## The density and volume per atom of crystals that contain nitrogen

Here are 15 crystals that contain nitrogen with their density and volume per atom. None of these numbers were measured. They come from MS-B86bl calculations run in VASP 6.6.1. No calculation went into the mean atomic mass. The formula determines it.

```
crystal,mean atomic mass (u),density (g/cm³),volume per atom (Å³)
TaNbN2 (P-3m1),75,11.6,10.79
Nb2AlN (R-3m),57,6.7,14.15
LaYN2 (P4/mmm),64,6.3,16.81
LaY3N4 (Pm-3m),58,6.0,15.84
YN (rock salt),51,5.8,14.80
Zr2AlN (R-3m),56,5.6,16.52
InAlN2 (Pmn2_1),42,5.4,12.97
TiN (rock salt),31,5.4,9.60
AlIn3As3N (P3m1),76,5.3,24.07
TiN (WC type),31,5.2,9.92
TiN (P6_3/mmc),31,4.5,11.30
AlIn3P3N (P3m1),60,4.5,22.12
Y6Al2N (Fm-3m),67,4.4,24.95
ZnCd2C3N6 (C2/m),34,4.4,12.81
Zn2CdC3N6 (C2/m),30,4.2,11.86
```

Crystals with a larger volume per atom mostly have a higher mean atomic mass as well. The rule is not strict, though. YN and TaNbN2 go against the trend. The volume per atom is 14.80 Å³ for YN and 10.79 Å³ for TaNbN2. But the mean atomic mass is 51 u for YN and 75 u for TaNbN2, so it is lower for YN.